Table of minimum direct gaps for crystals that contain chlorine

For 19 crystals that contain chlorine we computed the minimum direct gaps with LDA in Elk, and the results are collected in the table. The crystal structures were relaxed beforehand with PBE, a different method from the one used for these values. The mean atomic mass is not a calculated property here. It is taken straight from the composition given by the formula.

```
crystal    structure  minimum direct gap (eV)  mean atomic mass (u)
CuCl        wurtzite                     0.42                 49.50
GaCdS2Cl        P2/m                     0.53                 56.34
GaHgS2Cl        P2/m                     0.71                 73.98
AgCl        wurtzite                     1.00                 71.66
YBe2N2Cl       P-6m2                     1.51                 28.40
CsSnI2Cl        Pmmm                     1.71                108.17
Rb2TiCl6       Fm-3m                     2.06                 47.94
TlCl       rock salt                     2.28                119.91
Cs2SnCl6       Fm-3m                     2.42                 66.36
Rb2TeCl6       Fm-3m                     2.73                 56.80
BiClO         P4/nmm                     2.83                 86.81
CsRbICl         P4mm                     3.69                 95.18
Cs3Br2Cl       P-6m2                     3.96                 99.00
Cs2BrCl         R-3m                     4.03                 95.29
NaLiBrCl         R3m                     4.14                 36.32
Li6BrClO2     P4/mmm                     4.41                 18.90
CsRbClF         P4mm                     4.49                 68.21
YClO          P4/nmm                     4.95                 46.79
Li4BrCl3        Cmmm                     5.10                 26.75
```

Taken side by side, the minimum direct gap and the mean atomic mass of these crystals scatter without a clear pattern. The minimum direct gap spans the range from 0.42 eV for CuCl to 5.10 eV for Li4BrCl3.